### Results for films with (100) faces: surface energy and mean nearest-neighbour distance

Here the calculated surface energy and mean nearest-neighbour distance are shown for 13 films with (100) faces. The values come from EAM calculations carried out in LAMMPS.

| crystal | crystal structure | film | surface energy (J/m²) | mean nearest-neighbour distance (Å) |
|---|---|---|---|---|
| Fe3Co2Pd(100) | Cmmm | 8.0 Å | 1.6 | 2.458 |
| Al2Cu(100) | I4/mcm | 15.2 Å | 1.3 | 2.513 |
| Ag8Au(100) | I4/mmm | 4.3 Å | 1.1 | 2.779 |
| Pt3W(100) | I4/mmm | 9.8 Å | 2.2 | 2.741 |
| Ni4Pt(100) | C2/m | 7.2 Å | 2.3 | 2.467 |
| AlCu3Pt4(100) | I4/mmm | 7.9 Å | 2.3 | 2.593 |
| W5Mo(100) | C2/m | 14.2 Å | 3.1 | 2.729 |
| TaMo(100) | Cmmm | 8.0 Å | 2.5 | 2.746 |
| TaNi3(100) | Pmmn | 4.3 Å | 2.1 | 2.485 |
| Al4Ag(100) | C2/m | 12.3 Å | 1.1 | 2.786 |
| Pd2Pt3(100) | C2/m | 12.0 Å | 2.1 | 2.708 |
| CoCu(100) | C2/m | 4.1 Å | 1.7 | 2.484 |
| MgPd2Pt5(100) | I4/mmm | 5.8 Å | 1.8 | 2.684 |

The values in the table do not show any clear tendency linking the surface energy with the mean nearest-neighbour distance.